Below you'll find effective hole mass, formation energy and band gap of 10 crystals of space group Cmmm, as calculated with r2SCAN in VASP 6.6.1.

| crystal | hole mass (mₑ) | formation energy (eV/atom) | band gap (eV) |
|---|---|---|---|
| InAsO4 | 1.507 | −1.4826 | 0.698 |
| Mg5ZnSe6 | 0.513 | −1.2986 | 1.141 |
| ScAsO4 | 1.817 | −2.3622 | 1.438 |
| CsInI4 | 2.352 | −1.0853 | 1.453 |
| NbBiO4 | 0.376 | −2.1753 | 1.676 |
| BaTi3Pb2O9 | 0.647 | −2.8582 | 2.036 |
| TaBiO4 | 0.408 | −2.2687 | 2.110 |
| HfGeO4 | 1.661 | −2.8020 | 2.235 |
| Sr3ZrTi2O9 | 1.361 | −3.5167 | 2.575 |
| Ta2O5 | 2.122 | −3.1006 | 2.637 |

Comparing band gap with effective hole mass across the table, I don't see a clear pattern. CsInI4 has the largest effective hole mass here (2.352 mₑ), and NbBiO4 the smallest (0.376 mₑ).